## Computed maximum atomic spin moments for a set of crystals of space group Cm

We calculated the maximum atomic spin moments of 8 crystals of space group Cm with mBJ as implemented in VASP, and the values are collected in the table. Before the properties were calculated, each structure had been relaxed at the PBEsol level. The values of mean atomic mass were taken from the formulas and were not part of the computed results.

```
crystal,mean atomic mass (u),max. spin moment of an atom (μB)
HfVO4,48.90,0.9
MnZnTe2,93.88,4.2
TiMn2MoO7,33.24,4.5
MnZnS2,46.11,4.2
MnZnSe2,69.56,4.3
Co2WSiO7,40.16,2.8
Co2WSnO7,48.40,2.8
Mn2CuAsSe4,70.53,4.2
```

The maximum atomic spin moment was largest for TiMn2MoO7 (4.5 μB) and smallest for HfVO4 (0.9 μB). No clear relation between the maximum atomic spin moment and the mean atomic mass was found in this table. Replacing one element by the next one down its group did not shift the maximum atomic spin moment in a consistent direction: MnZnS2 4.2 μB, MnZnSe2 4.3 μB, MnZnTe2 4.2 μB.

These results do not indicate whether every crystal can be made. Some of the structures exist only as theoretical proposals.